### Longitudinal speed of sound and shear modulus across crystals of space group C2/m

Calculated values of longitudinal speed of sound and shear modulus for 10 crystals of space group C2/m follow. All runs used PBEsol in Quantum ESPRESSO.

```
crystal       longitudinal speed of sound (km/s)  shear modulus (GPa)
Na                                         3.302                 2.73
ScAl5N6                                   11.139               198.62
Y2InCu3O6                                  5.617                32.79
Mg3As2                                     5.077                25.75
ScAlN2                                     9.004                82.35
NaLiAl2O4                                  9.011               101.41
AlGa2Cu3O6                                 6.699                68.66
Pb2SeS                                     3.490                31.35
Na3Li3Br2Cl4                               4.301                16.15
MgAs2O6                                    5.015                35.46
```

The shear modulus tends to be higher where the longitudinal speed of sound is higher. Y2InCu3O6 runs against this: its longitudinal speed of sound is higher than that of MgAs2O6 (5.617 km/s against 5.015 km/s), but its shear modulus is lower (32.79 GPa against 35.46 GPa). The longitudinal speed of sound averages 8.963 km/s over the 4 crystals that contain aluminium and 4.467 km/s over all others.